The 13 sheets that contain tellurium in the following table are characterised by their density of states near the Fermi level and work function, each value being the result of a calculation with LDA in GPAW 26.7.0. The crystal structures used here had been relaxed beforehand with rev-vdW-DF2.

| crystal | form | DOS within 0.2 eV of the Fermi level (states/eV per atom) | work function (eV) |
|---|---|---|---|
| Ta2Te | 2 layers | 0.72 | 4.038 |
| FeTe | 3 layers | 0.84 | 4.417 |
| HfTaTe4 | 2 layers | 0.53 | 4.660 |
| PtTe | 2 layers | 0.47 | 4.827 |
| Ni2SbTe2 | 3 layers | 0.54 | 4.928 |
| HfNbTe2Se2 | 2 layers | 0.56 | 4.978 |
| HfVTe4 | single layer | 0.60 | 4.998 |
| CoTe2 | 4 layers | 0.57 | 5.020 |
| Ti2W2Te7S | single layer | 0.61 | 5.060 |
| PtTeSe | 2 layers | 0.35 | 5.294 |
| CrTe2 | 3 layers | 0.61 | 5.302 |
| TiMoTe4 | 2 layers | 0.69 | 5.305 |
| HfCrTe2S2 | single layer | 0.41 | 5.434 |

In this table the work function does not follow the density of states near the Fermi level in any evident manner. Among these crystals the density of states near the Fermi level is highest for FeTe, at 0.84 states/eV per atom, and lowest for PtTeSe, at 0.35 states/eV per atom.